This section treats 15 films with (11-20) faces. The table gives their minimum direct gap and ionisation energy, each computed with LDA in GPAW. The crystal structures used here come from an earlier relaxation with PBE.

```
crystal              crystal structure                     film  minimum direct gap (eV)  ionisation energy (eV)
BeSe(11-20)                          –  11 Å, Se at the surface                    4.159                    6.20
GaAlP2(11-20)                     P3m1                    7.8 Å                    1.862                    5.89
MgCdTe2(11-20)                     R3m                    9.3 Å                    1.723                    5.80
MgCd2Te2Se(11-20)                 P3m1                    9.1 Å                    1.540                    5.76
CdHgSeS(11-20)                       –   8 Å, Se at the surface                    0.939                    5.74
ZnSiN2(11-20)                     P3m1                    9.2 Å                    1.055                    5.47
In3SbP2(11-20)                    P3m1                    4.4 Å                    1.634                    5.40
MgPbTeSe(11-20)                    R3m                    8.5 Å                    1.693                    5.32
HgZnTe2(11-20)                     R3m                   11.3 Å                    0.726                    5.30
GaInSbP(11-20)                     R3m                    6.4 Å                    0.281                    5.02
Si3GeSn2C4(11-20)                 P3m1                    3.4 Å                    0.829                    4.82
CaCN2(11-20)                      R-3m                    9.3 Å                    3.061                    4.64
Ga2In2SbAsN2(11-20)                  –   7 Å, Sb at the surface                    0.452                    4.56
Y2Te2O(11-20)                    P-6m2                    8.0 Å                    0.912                    4.49
LiNbO2(11-20)                 P6_3/mmc                    7.3 Å                    0.341                    3.37
```

The minimum direct gap spans a range from 0.281 eV for GaInSbP(11-20) to 4.159 eV for BeSe(11-20). The minimum direct gap and the ionisation energy largely move together: where the minimum direct gap is larger, the ionisation energy is usually higher too. Compare CaCN2(11-20) with CdHgSeS(11-20). The minimum direct gap of CaCN2(11-20) is larger (3.061 eV against 0.939 eV), while its ionisation energy is lower (4.64 eV against 5.74 eV).